We calculated the mean nearest-neighbour distance and density of 12 crystals of three elements with r2SCAN+rVV10 in VASP, and the table collects the results. The mean atomic mass needs no calculation beyond the formula itself.

```
crystal   structure  mean nearest-neighbour distance (Å)  density (g/cm³)  mean atomic mass (u)
NiPS4          C2/m                                 2.08              3.2                 36.32
SrSn3O4          Cm                                 2.15              6.0                 63.47
GeSn2C2         R3m                                 2.16              6.5                 66.81
Ru4Si3C          R3                                 2.20              8.3                 62.57
TaNb3N4        R-3m                                 2.20              9.8                 64.46
GaIn4As5        R3m                                 2.58              5.5                 90.36
Zr2P2S        P-3m1                                 2.62              4.7                 55.29
HgCdSe2         R3m                                 2.65              6.8                117.74
Mo4Te7Se         Pm                                 2.68              7.5                113.00
Mn3ZnTe4      P-43m                                 2.69              5.0                 92.57
IrTe6Br3       R-3c                                 2.75              6.4                119.75
Bi4SeS        P-3m1                                 2.97              8.7                157.83
```

Of all entries, Bi4SeS has the largest mean nearest-neighbour distance (2.97 Å) and NiPS4 has the smallest (2.08 Å). Comparing any two crystals, the one with the higher mean atomic mass usually has the larger mean nearest-neighbour distance too. GeSn2C2 and Zr2P2S go against this tendency: GeSn2C2 has the higher mean atomic mass (66.81 u against 55.29 u), yet its mean nearest-neighbour distance, 2.16 Å, is smaller than that of Zr2P2S, 2.62 Å.